Calculations with r2SCAN in VASP yield the mean nearest-neighbour distance, effective electron mass, minimum direct gap and density of 18 crystals that contain arsenic, which the table collects.

```
crystal      structure  mean nearest-neighbour distance (Å)  electron mass (mₑ)  minimum direct gap (eV)  density (g/cm³)
In3As2P           Pmm2                                 2.60               0.027                    0.350            5.278
GaB2SbAs2        I-4m2                                 2.22               0.199                    0.383            5.550
Al2GaBAs4           Cm                                 2.28               0.213                    0.543            4.403
Sc2In2As3F3         C2                                 2.31               0.217                    0.593            4.549
Al2GaBiAs2       I-4m2                                 2.52               0.054                    0.705            5.207
ZnBeSn2As4         I-4                                 2.39               0.065                    0.788            5.345
Al4Ga2Sb5As         Cm                                 2.60               0.196                    0.834            4.566
In6AsP5             Cm                                 2.56               0.062                    0.841            4.859
Al3BAs2P2           Pm                                 2.22               0.360                    0.976            3.287
Ca2ZnAs2        I4/mmm                                 2.55               0.686                    1.205            3.484
AlGa2As3            Cm                                 2.45               0.080                    1.244            4.749
Na4ZnAsP           R3m                                 2.63               0.213                    1.309            2.442
Sr3As2            Fdd2                                 3.08               0.232                    1.341            3.709
MgZnSi2As4         I-4                                 2.40               0.377                    1.489            4.121
Al6AsP5           C222                                 2.38               0.316                    1.870            2.599
Na3AsSe3           R3c                                 2.63               0.945                    2.179            3.610
Al2InAsP2         P3m1                                 2.42               0.344                    2.204            3.687
B6As              R-3m                                 1.79               0.333                    2.966            3.590
```

A higher density is, for the most part, accompanied by a smaller minimum direct gap. The tendency does not hold for MgZnSi2As4 and Al3BAs2P2. Although MgZnSi2As4 has a higher density (4.121 g/cm³, compared with 3.287 g/cm³), its minimum direct gap is larger: 1.489 eV against 0.976 eV. The 5 crystals that contain gallium have a mean minimum direct gap of 0.742 eV, the others one of 1.393 eV. Of the crystals in the table, B6As has the largest minimum direct gap, 2.966 eV, and In3As2P the smallest minimum direct gap, 0.350 eV.